**Computed maximum atomic spin moment and gap between filled and empty levels for a set of point defects in crystals that contain magnesium**

The following values of maximum atomic spin moment and gap between filled and empty levels for 14 point defects in crystals that contain magnesium are calculated, not measured. The calculations used HSEsol as implemented in VASP. Structural relaxation was carried out separately, with PBEsol, before these values were calculated.

| crystal | crystal structure | defect | max. spin moment of an atom (μB) | gap between filled and empty levels (eV) |
|---|---|---|---|---|
| MgO | rock salt | N-doped, cell of 32 atoms | 0.5 | 0.000 |
| KNaMg2As2 | P4mm | K vacancy, cell of 23 atoms | 0.1 | 0.000 |
| Lu2MgS4 | spinel | Au-doped, cell of 28 atoms | 0.2 | 0.000 |
| MgCdTe2 | P3m1 | Bi-doped, cell of 36 atoms | 0.0 | 0.000 |
| Mg3Zn2O5 | R-3m | Zn vacancy, cell of 39 atoms | 0.3 | 0.000 |
| MgZn2S3 | P3m1 | Zn vacancy (site 2 of 2), cell of 23 atoms | 0.3 | 0.084 |
| MgTe | wurtzite | Sb-doped, cell of 36 atoms | 0.3 | 0.556 |
| MgZnO2 | R-3m | N-doped, −3% biaxial strain in the (0001) plane, cell of 28 atoms | 0.5 | 1.078 |
| Li6MgCl8 | Fm-3m | Cl vacancy (5-fold site), cell of 29 atoms | 0.1 | 1.156 |
| Mg3Zn4O7 | Cm | 7.14% N | 0.5 | 1.561 |
| Mg2GeSnN4 | Pc | 25% Cu | 0.7 | 1.749 |
| Mg2TiO4 | spinel | 12.5% Cl | 0.6 | 2.076 |
| MgTiO3 | R-3 | 16.7% N | 0.6 | 2.219 |
| Mg3Zn3Se4S2 | P-4m2 | 16.7% Fe | 3.5 | 2.228 |

Although the gap between filled and empty levels is nearly equal for MgTiO3 with 16.7% N and Mg3Zn3Se4S2 with 16.7% Fe (2.219 eV against 2.228 eV), their maximum atomic spin moment differs markedly: 0.6 μB against 3.5 μB. Where the gap between filled and empty levels is larger, the maximum atomic spin moment is usually larger too, although the relation is not strict. The Cl vacancy in Li6MgCl8 does not follow this pattern: its gap between filled and empty levels is larger than that of N-doped MgO (1.156 eV against 0.000 eV), yet its maximum atomic spin moment is smaller (0.1 μB against 0.5 μB).